Crystals that contain strontium: elastic constant C11 and band gap

For 11 crystals that contain strontium, the elastic constant C11 and band gap were calculated with PBEsol using the unnamed code, and the results are collected in the table below.

```
crystal,structure,C11 (GPa),band gap (eV)
Sr2ZrPbO6,Fm-3m,280.66,2.716
SrCaF4,P4/mmm,125.75,6.902
SrHfTi2O6,P4/mmm,346.86,0.000
Sr3P2O8,R-3m,153.01,5.585
SrNiO3,P6_3mc,165.82,1.126
BaSrHfSnO6,P4_2/mmc,293.27,3.503
Sr3SnO,Pm-3m,97.38,0.000
SrReF6,R-3m,70.19,1.620
Sr2TiGeO6,Fm-3m,330.39,2.825
SrCaTi2O6,P4/mmm,355.96,1.869
SrGa2Pt3,P6/mmm,229.45,0.000
```

In this table the band gap and the elastic constant C11 vary without any obvious connection to one another. If the table is divided according to whether the crystals contain titanium, the 3 that do have a mean elastic constant C11 of 344.40 GPa and the rest 176.94 GPa.